## Crystals that contain silver and their band gaps

This table gives band gaps for 8 crystals that contain silver. The values are not measured. They were calculated with PBE0@PBE, using GPAW 26.7.0. The structures used here are not relaxed with the same method. They were relaxed earlier with r2SCAN. Only the mean atomic mass does not come from the calculations. It is computed from the formula.

| crystal | band gap (eV) | mean atomic mass (u) |
|---|---|---|
| AgNO3 (R3m) | 4.32 | 33.97 |
| AgNbO3 (R-3c) | 3.98 | 49.75 |
| AgPO3 (R3m) | 3.93 | 37.37 |
| NaAgCl2 (P4/mmm) | 3.60 | 50.44 |
| AgCl (rock salt) | 3.12 | 71.66 |
| AgAsO3 (R3m) | 2.86 | 46.16 |
| BaAg2SnS4 (I222) | 2.08 | 75.00 |
| TlAgSe (Pnma) | 1.76 | 130.41 |

When the crystals are compared by mean atomic mass, those with a higher mean atomic mass mostly have a smaller band gap. NaAgCl2 and AgAsO3 do not follow this tendency. NaAgCl2 has the higher mean atomic mass (50.44 u against 46.16 u), but its band gap is larger (3.60 eV against 2.86 eV). For the 4 crystals that contain oxygen, the mean band gap is 3.77 eV, compared with 2.64 eV for the others.